A computational survey of lattice parameter c and volume per atom in crystals of space group P-31m

Here I report calculated lattice parameter c and volume per atom for 8 crystals of space group P-31m. All values come from TM calculations carried out in VASP.

```
crystal,c (Å),volume per atom (Å³)
W2C,4.7548,12.423
Ta2C,4.9055,13.690
SrPd2O6,5.4028,13.880
SrNi2O6,5.5260,12.290
SrBi2S6,6.5012,27.575
SrAs2S6,6.5699,23.181
CaZn5Te6,6.7312,24.219
CaZnTe2,7.0075,27.615
```

Crystals with a larger volume per atom tend to have a larger lattice parameter c as well. An exception: Ta2C has a larger volume per atom than SrNi2O6 (13.690 Å³ against 12.290 Å³), yet its lattice parameter c of 4.9055 Å is smaller than the 5.5260 Å of SrNi2O6. At the upper end of the lattice parameter c values lies CaZnTe2 with 7.0075 Å. At the lower end lies W2C with 4.7548 Å.